# Computed Fermi velocity, density of states near the Fermi level and volume per atom of selected crystals of space group P4/mmm

This section collects Fermi velocity, density of states near the Fermi level and volume per atom for 20 crystals of space group P4/mmm. All values are my own PBEsol results from the unnamed code.

| crystal | mean Fermi velocity (×10⁵ m/s) | DOS within 0.2 eV of the Fermi level (states/eV per atom) | volume per atom (Å³) |
|---|---|---|---|
| Co2AgMo | 2.3 | 1.285 | 12.76 |
| MnCo3 | 2.0 | 1.216 | 10.99 |
| PtRhIr2 | 4.3 | 1.194 | 14.47 |
| Ti2CoCu | 2.8 | 1.150 | 13.26 |
| Ti2AlPt | 3.1 | 1.147 | 15.55 |
| FeCo3 | 3.3 | 1.065 | 10.62 |
| VZn2Ge | 2.9 | 0.838 | 13.71 |
| LaMnZn2 | 3.7 | 0.772 | 18.30 |
| NbCoSi2 | 2.7 | 0.653 | 12.91 |
| TaMo3 | 6.8 | 0.490 | 15.84 |
| ZrNbN2 | 8.5 | 0.435 | 11.13 |
| TiNbN2 | 8.4 | 0.431 | 9.95 |
| In2CoCu | 5.9 | 0.394 | 15.45 |
| Zn3Ni | 6.6 | 0.364 | 12.71 |
| HfZn2Ge | 7.3 | 0.363 | 15.80 |
| HgPbTeS | 6.7 | 0.351 | 26.87 |
| ScZn2Ge | 8.6 | 0.276 | 15.94 |
| TaCuIr2 | 5.6 | 0.191 | 14.17 |
| CaCuO2 | 6.7 | 0.174 | 11.47 |
| CdHgO2 | 3.7 | 0.170 | 13.53 |

I see a general tendency for the density of states near the Fermi level to decrease as the Fermi velocity increases. ZrNbN2 and CdHgO2 go against this: ZrNbN2 has the higher Fermi velocity of the two (8.5 ×10⁵ m/s against 3.7 ×10⁵ m/s), yet its density of states near the Fermi level is higher (0.435 states/eV per atom against 0.170 states/eV per atom). I find the largest value of Fermi velocity for ScZn2Ge, 8.6 ×10⁵ m/s, and the smallest for MnCo3, 2.0 ×10⁵ m/s.